Calculated density and volume per atom for crystals that contain cadmium

Below are density and volume per atom of 16 crystals that contain cadmium. None of the values is measured. They were computed in the unnamed code with PBE. Mean atomic mass comes from the chemical formula, not from the calculations.

| crystal | structure | mean atomic mass (u) | density (g/cm³) | volume per atom (Å³) |
|---|---|---|---|---|
| CdTe | P4_2/mnm | 120.00 | 5.2 | 38.25 |
| NaCdI3 | cubic perovskite | 103.22 | 4.0 | 42.39 |
| Zn5CdTe6 | P-4m2 | 100.41 | 5.5 | 30.55 |
| Nb3Cd | P6_3/mmc | 97.78 | 8.7 | 18.73 |
| ScCd2 | rutile | 89.93 | 4.8 | 30.86 |
| Cd2S | Cmcm | 85.63 | 6.3 | 22.64 |
| Cd3TeO2 | Pn-3m | 82.80 | 7.2 | 19.19 |
| Cd3SeS2 | I-4m2 | 80.05 | 4.9 | 27.21 |
| Cd4SeS3 | P-4m2 | 78.10 | 4.8 | 26.90 |
| Cd4O3 | P-62m | 71.09 | 5.1 | 23.08 |
| CdO | wurtzite | 64.20 | 6.3 | 16.92 |
| Be2CdSe3 | Cmc2_1 | 61.22 | 4.9 | 20.66 |
| ZnCd3O4 | P4/mmm | 58.33 | 7.6 | 12.82 |
| In2CdO4 | spinel | 58.01 | 6.7 | 14.45 |
| CdH | R-3m | 56.71 | 6.8 | 13.81 |
| Zn9BeCd2S12 | Cm | 50.29 | 4.1 | 20.51 |

Sorting by density roughly reverses the order by volume per atom. The crystals with a higher density mostly show a smaller volume per atom. CdTe and Zn9BeCd2S12 form an exception. CdTe has a higher density (5.2 g/cm³ against 4.1 g/cm³). Its volume per atom is larger all the same (38.25 Å³ against 20.51 Å³). CdTe has the larger volume per atom. It is still the denser of the two. Its atoms are heavier on average: 120.00 u against 50.29 u for Zn9BeCd2S12. Density is mean atomic mass over volume per atom. The heavier atoms therefore account for the difference. CdTe and Cd4O3 have nearly the same density: 5.2 g/cm³ and 5.1 g/cm³. Their volumes per atom differ clearly: 38.25 Å³ and 23.08 Å³. The highest density belongs to Nb3Cd, at 8.7 g/cm³. The lowest belongs to NaCdI3, at 4.0 g/cm³.